Here we look at 11 crystals of four elements. Their band gaps were calculated with HSEsol, using VASP 6.6.1, and are collected in the table. The structures were not relaxed with the same method: that step was done earlier with PBE. Unlike the other columns, the mean atomic mass comes straight from the formula and not from the calculations.

```
crystal	mean atomic mass (u)	band gap (eV)
Na2TiWO6 (R3)	37.4	3.4
BaSrTi2O6 (Pm)	41.7	3.5
Sr2MnPtO6 (P4/mmm)	52.1	0.0
Co2PdPtO4 (P2/m)	60.4	0.0
ZrTiPb2O6 (Imm2)	64.9	3.9
Au2BiAsO8 (C2)	67.2	2.5
LaTaPb2O6 (R3)	83.0	3.3
CeTaPb2O6 (R3)	83.1	1.8
ScTaPb2S6 (Pmma)	83.3	1.0
Cs4HBr2F (Cmmm)	88.9	4.0
Ge2BiSbTe5 (Cm)	123.8	0.2
```

Averaged over the 3 crystals that contain titanium, the band gap is 3.6 eV, against 1.6 eV for the remaining crystals. Knowing the band gap of a crystal here tells us little about its mean atomic mass.